Crystals of the WC type compared by mean nearest-neighbour distance, lattice parameter c and maximum zone-centre phonon frequency without LO shift

Below are mean nearest-neighbour distance, lattice parameter c and maximum zone-centre phonon frequency without LO shift of 6 crystals of the WC type. None of the values is measured. They were computed in SIESTA 5.4.2 with vdW-DF-C09.

| crystal | mean nearest-neighbour distance (Å) | c (Å) | max. phonon at Γ, no LO shift (cm⁻¹) |
|---|---|---|---|
| RhW | 2.7266 | 4.419 | 188.8 |
| NbP | 2.5343 | 3.337 | 370.3 |
| WP | 2.4595 | 3.213 | 402.9 |
| RuW | 2.7312 | 4.434 | 174.8 |
| TaP | 2.5274 | 3.333 | 367.6 |
| MoP | 2.4514 | 3.195 | 412.1 |

For maximum zone-centre phonon frequency without LO shift, MoP leads with 412.1 cm⁻¹. RuW comes last with 174.8 cm⁻¹. The mean nearest-neighbour distance and the maximum zone-centre phonon frequency without LO shift tend to move in opposite directions. Crystals with a larger mean nearest-neighbour distance mostly have a lower maximum zone-centre phonon frequency without LO shift.

NbP goes against this trend. Its mean nearest-neighbour distance is larger than that of TaP, 2.5343 Å against 2.5274 Å. Yet its maximum zone-centre phonon frequency without LO shift is higher, 370.3 cm⁻¹ against 367.6 cm⁻¹. Of the crystals listed, 3 contain tungsten. On average, their maximum zone-centre phonon frequency without LO shift is 255.5 cm⁻¹. For the others it is 383.3 cm⁻¹.